Crystals that contain silicon: minimum direct gaps

We calculated the minimum direct gaps of 18 crystals that contain silicon with LDA in CP2K 2026.2, and the results are listed below. All calculations start from crystal structures relaxed with PBEsol. The mean atomic mass is included for reference and follows from the formula alone.

```
crystal       structure  minimum direct gap (eV)  mean atomic mass (u)
SiO2                 C2                    6.728                 20.03
Na4TiSiF12         R-3m                    4.935                 21.99
Si2GeO6            C222                    4.590                 24.98
SiGeN2O              Cc                    4.006                 28.95
SiGeO4             P2_1                    3.923                 27.45
SiGe2SnO8            P1                    3.359                 35.00
Si2GeSnO8            C2                    3.299                 31.29
Si3N4             Fd-3m                    3.270                 20.04
Sc3Si6N11          P4bm                    2.456                 22.87
TiSiN2O              Cc                    2.385                 23.99
SiGe5N8             I-4                    2.200                 35.95
SiGe        zinc blende                    1.678                 50.36
MgSiP2            I-42d                    1.257                 28.58
SiGe                 Cm                    0.717                 50.36
ZrSiC2             P3m1                    0.680                 35.83
CrSi2            P6_422                    0.500                 36.06
Na2Zn2SiSe         P4mm                    0.319                 47.30
Fe2Si3            P-4c2                    0.229                 39.19
```

No crystal here goes above the minimum direct gap of SiO2, which is 6.728 eV, or below that of Fe2Si3, which is 0.229 eV. On the whole, crystals with a higher mean atomic mass have a smaller minimum direct gap, though not every pair follows this. SiGeN2O goes against this: its mean atomic mass is higher than that of Sc3Si6N11 (28.95 u against 22.87 u), yet its minimum direct gap is larger (4.006 eV against 2.456 eV). The mean atomic mass of SiO2, 20.03 u, is very close to that of Si3N4, 20.04 u. Their minimum direct gap is not: 6.728 eV for SiO2 and 3.270 eV for Si3N4.